**Maximum zone-centre phonon frequency without LO shift, minimum optical phonon frequency, mean nearest-neighbour distance and formation energy of crystals that contain cobalt**

For each of 10 crystals that contain cobalt the table gives maximum zone-centre phonon frequency without LO shift, minimum optical phonon frequency, mean nearest-neighbour distance and formation energy from MACE-MPA-0 calculations run in MACE.

| crystal | max. phonon at Γ, no LO shift (cm⁻¹) | min. optical phonon at Γ (cm⁻¹) | mean nearest-neighbour distance (Å) | formation energy (eV/atom) |
|---|---|---|---|---|
| Co3S4 (Fd-3m) | 380.54 | 108.48 | 2.1621 | -0.443 |
| CoCu2Se3 (P-6m2) | 250.22 | -96.52 | 2.3498 | -0.051 |
| CoIr2RuSi8 (P4mm) | 361.30 | 71.93 | 2.4084 | -0.437 |
| Hf2CoPd3Si4 (C222) | 491.53 | 63.20 | 2.4428 | -0.724 |
| MnFe4Co3 (P4/mmm) | 242.54 | 109.84 | 2.4672 | -0.004 |
| Al2CoCu2 (Imm2) | 320.66 | 109.72 | 2.4776 | -0.140 |
| TaNb2Co8Mo (R3m) | 319.15 | 52.81 | 2.4818 | -0.133 |
| CoNi6Pt (P4/mmm) | 254.13 | 113.57 | 2.4973 | -0.030 |
| BaFeCoAs2 (I-4m2) | 266.47 | 97.22 | 2.5377 | -0.580 |
| Al2Co3Ag3 (Fmmm) | 295.39 | -76.84 | 2.6956 | 0.101 |

The formation energy is highest for Al2Co3Ag3 (0.101 eV/atom) and lowest for Hf2CoPd3Si4 (-0.724 eV/atom). Crystals with a higher formation energy tend to have a lower maximum zone-centre phonon frequency without LO shift. An exception: Al2CoCu2 has a higher formation energy than BaFeCoAs2 (-0.140 eV/atom against -0.580 eV/atom), yet its maximum zone-centre phonon frequency without LO shift is higher (320.66 cm⁻¹ against 266.47 cm⁻¹). Al2Co3Ag3 is another exception: its formation energy is higher than that of CoCu2Se3 (0.101 eV/atom against -0.051 eV/atom), yet its maximum zone-centre phonon frequency without LO shift, 295.39 cm⁻¹, is higher than the 250.22 cm⁻¹ of CoCu2Se3.

Where a frequency in the table is negative, it is imaginary, and the structure is not stable in this arrangement.